## Crystals of space group P4/mmm: volume per atom and density

Calculations with MACE 0.3.16 at the MACE-MPA-0 level furnish the volume per atom and density of the 15 crystals of space group P4/mmm collected in the following table. The mean atomic mass requires no calculation, being determined by the composition.

| crystal | volume per atom (Å³) | density (g/cm³) | mean atomic mass (u) |
|---|---|---|---|
| LiZnH2 | 9.5 | 3.243 | 18.58 |
| LaSiB12 | 10.3 | 3.422 | 21.19 |
| FeCo7 | 11.1 | 8.783 | 58.55 |
| CaNiO2 | 12.1 | 4.498 | 32.69 |
| NaNb2AlO6 | 13.1 | 4.205 | 33.18 |
| NbCo2Rh | 13.1 | 9.905 | 78.42 |
| RhRu | 14.1 | 12.047 | 101.99 |
| V5Mo3 | 14.3 | 7.861 | 67.82 |
| Ba2ZrTaO6 | 14.8 | 7.226 | 64.28 |
| CrPdPt2 | 15.1 | 15.111 | 137.14 |
| CdPd5As | 16.6 | 10.278 | 102.78 |
| ZrZn4Bi2As2 | 23.5 | 7.221 | 102.28 |
| La2TiAlSe6 | 24.1 | 5.705 | 82.65 |
| LiBi | 24.1 | 7.444 | 107.96 |
| Rb2PdCl4 | 35.4 | 2.812 | 59.88 |

No crystal in the table exceeds Rb2PdCl4 in volume per atom (35.4 Å³), and none falls below LiZnH2 (9.5 Å³). A higher mean atomic mass tends to accompany a larger volume per atom in this table. Compare RhRu with Rb2PdCl4. With 101.99 u against 59.88 u, RhRu has a higher mean atomic mass, yet its volume per atom of 14.1 Å³ is smaller than the 35.4 Å³ of Rb2PdCl4.